Covered here: 10 point defects in crystals that contain iron, each with its density of states near the Fermi level, maximum atomic spin moment and maximum shift of a host atom as calculated by PBEsol in the unnamed plane-wave code.

```
crystal	crystal structure	defect	DOS within 0.4 eV of the Fermi level (states/eV per atom)	max. spin moment of an atom (μB)	max. shift of a host atom (Å)
FeNi3B4	Pm	O interstitial, cell of 33 atoms	0.41	0.4	0.39
LuScFe4O8	C2/m	Lu interstitial, cell of 29 atoms	0.43	3.4	1.27
Ga2FeTe4	P-42m	Te vacancy, cell of 27 atoms	0.54	3.1	0.66
GaFe6Bi	P-6m2	Fe vacancy (site 2 of 2), cell of 23 atoms	0.82	2.4	0.30
ThFe2Si2	I4/mmm	Fe-on-Th antisite, cell of 25 atoms	0.83	2.9	0.05
Fe3Sn	Fm-3m	Fe vacancy (next to 4 Fe and 4 Sn), cell of 31 atoms	0.89	2.6	0.21
MgHfFe2Re2	Pm	Fe vacancy (site 1 of 3), cell of 35 atoms	0.91	1.2	0.08
Fe8Co3Ni	Pm-3m	Ni-on-Co antisite, cell of 24 atoms	0.92	2.7	0.01
ZrHfFe4	P-6m2	Hf vacancy, cell of 35 atoms	1.03	1.7	0.38
Fe6PdPt	P4/mmm	Fe vacancy (next to 8 Fe and 4 Pd), cell of 31 atoms	1.17	2.8	0.09
```

Comparing maximum shift of a host atom with maximum atomic spin moment across the entries reveals no clear pattern.